**Bulk modulus, maximum zone-centre phonon frequency without LO shift and volume per atom computed for crystals of space group Pm**

For 9 crystals of space group Pm we calculated the bulk modulus, maximum zone-centre phonon frequency without LO shift and volume per atom with MACE-MPA-0+D3(BJ), using MACE, and the results are collected in the table below. The mean atomic mass is not a result of the calculations but follows directly from the formula. Calculations of this kind do not show whether all of these crystals can be made, and some of them exist only on paper.

<table>
<tr><th>crystal</th><th>bulk modulus (GPa)</th><th>max. phonon at Γ, no LO shift (cm⁻¹)</th><th>volume per atom (Å³)</th><th>mean atomic mass (u)</th></tr>
<tr><td>Si2Ge3SnN8</td><td>171</td><td>939.68</td><td>12.3</td><td>36</td></tr>
<tr><td>SiGe4SnN8</td><td>169</td><td>878.33</td><td>12.8</td><td>39</td></tr>
<tr><td>LaLuY2O6</td><td>136</td><td>566.98</td><td>14.0</td><td>59</td></tr>
<tr><td>Zn5Hg3O8</td><td>110</td><td>529.35</td><td>14.1</td><td>66</td></tr>
<tr><td>W2Mo2SeS7</td><td>66</td><td>461.45</td><td>18.0</td><td>72</td></tr>
<tr><td>Sc3SbTe4Se2</td><td>27</td><td>235.62</td><td>27.4</td><td>92</td></tr>
<tr><td>BiSbTe2Se</td><td>34</td><td>174.61</td><td>31.1</td><td>133</td></tr>
<tr><td>Bi2Sb2Te5S</td><td>33</td><td>210.47</td><td>31.7</td><td>133</td></tr>
<tr><td>Bi3SbTe4Se2</td><td>36</td><td>174.30</td><td>31.6</td><td>142</td></tr>
</table>

The bulk modulus and the volume per atom broadly move in opposite directions: a higher bulk modulus usually comes with a smaller volume per atom. Bi3SbTe4Se2 and Sc3SbTe4Se2 go against this tendency: with a bulk modulus of 36 GPa, Bi3SbTe4Se2 exceeds Sc3SbTe4Se2 (27 GPa) in this respect, yet its volume per atom, 31.6 Å³, is larger than that of Sc3SbTe4Se2, 27.4 Å³. The highest bulk modulus in the table belongs to Si2Ge3SnN8, at 171 GPa, while Sc3SbTe4Se2 has the lowest, at 27 GPa. Averaged over the 4 crystals that contain tellurium, the bulk modulus is 32 GPa, whereas the remaining crystals average 130 GPa.